Table of band gaps for crystals that contain sulfur

Calculated with PW91 in SIESTA 5.4.2, the band gaps of 14 crystals that contain sulfur are collected in the table below. All calculations start from structures relaxed with PBEsol. The mean atomic mass is not a calculated result but follows from the formula.

```
crystal	mean atomic mass (u)	band gap (eV)
Pb5TeSe2S2 (R-3m)	139	0.431
Pb5TeSeS3 (R3m)	134	0.443
SnPbSeS (P4/mmm)	109	0.000
PdPtTeSeS2 (P1)	95	0.867
PdSeS (P2_1/c)	72	0.000
BaHg2Si2S7 (Pc)	68	2.148
MgZnCd2S4 (P3m1)	55	1.729
Cu2GeS3 (Cc)	49	0.252
Mn4CdS5 (R-3m)	49	0.000
HfTi2SiS8 (Pmma)	47	0.000
K3SbS4 (I-43m)	46	2.239
Y2Ni2S3O3 (P-4m2)	44	0.000
Al2GaInS6 (R3)	43	1.694
Na2S (P6_3/mmc)	26	1.795
```

No clear relation between mean atomic mass and band gap can be seen in this table.